Computed density, volume per atom and formation energy of crystals of space group I4/mcm that contain ruthenium

The table contains 7 crystals of space group I4/mcm that contain ruthenium together with their density, volume per atom and formation energy, which were calculated with PBEsol in the unnamed code. Unlike the other columns, the mean atomic mass did not come from the calculations, since it follows from the formula alone.

| crystal | density (g/cm³) | volume per atom (Å³) | formation energy (eV/atom) | mean atomic mass (u) |
|---|---|---|---|---|
| CaRuO3 | 5.57 | 11.269 | -1.86 | 37.8 |
| SrRuO3 | 6.62 | 11.876 | -1.87 | 47.3 |
| RuPbO3 | 9.81 | 12.061 | -1.01 | 71.3 |
| TiRu2 | 9.55 | 14.494 | 0.12 | 83.3 |
| RuGe2 | 8.91 | 15.296 | -0.20 | 82.1 |
| Al5Ru | 3.98 | 16.392 | -0.31 | 39.3 |
| RuSn2 | 9.74 | 19.226 | -0.19 | 112.8 |

I found that a higher formation energy usually went together with a larger volume per atom. An exception to this was TiRu2: its formation energy (0.12 eV/atom) was higher than that of Al5Ru (-0.31 eV/atom), but its volume per atom (14.494 Å³) was smaller than that of Al5Ru (16.392 Å³). Of all the crystals in the table, RuSn2 had the largest volume per atom (19.226 Å³), and CaRuO3 had the smallest volume per atom (11.269 Å³). Averaged over the 3 crystals that contain oxygen, the volume per atom was 11.735 Å³. For the other crystals it was 16.352 Å³.